Worked example: formation energies of crystals of three elements

Below you will find 13 crystals of three elements, together with their formation energies. These numbers were calculated using VASP 6.6.1 and PBE+D3(BJ). Only the mean atomic mass column was not calculated in this way: it is taken from the formula.

```
crystal,structure,formation energy (eV/atom),mean atomic mass (u)
KMgF3,cubic perovskite,-3.370,24.08
LaIBr,P-3m1,-1.819,115.24
GaAuF4,Cmmm,-1.713,57.11
MgZnI4,P2/m,-1.061,99.55
Mo2Se3S,C2/m,-0.757,76.81
Ag2TeO3,Pma2,-0.526,65.22
Sn4Te3S5,Pm,-0.326,84.83
NaHg3O2,Pmma,-0.312,109.46
Re2SeS3,P-3m1,-0.312,91.26
CaHg2P2,I4/mmm,-0.267,100.64
BiAsTe2,P3m1,-0.088,134.78
CdSe3N,C2/m,0.285,72.67
Si2GeC,P3m1,0.348,35.20
```

In this table, the mean atomic mass and the formation energy show no clear relation to each other.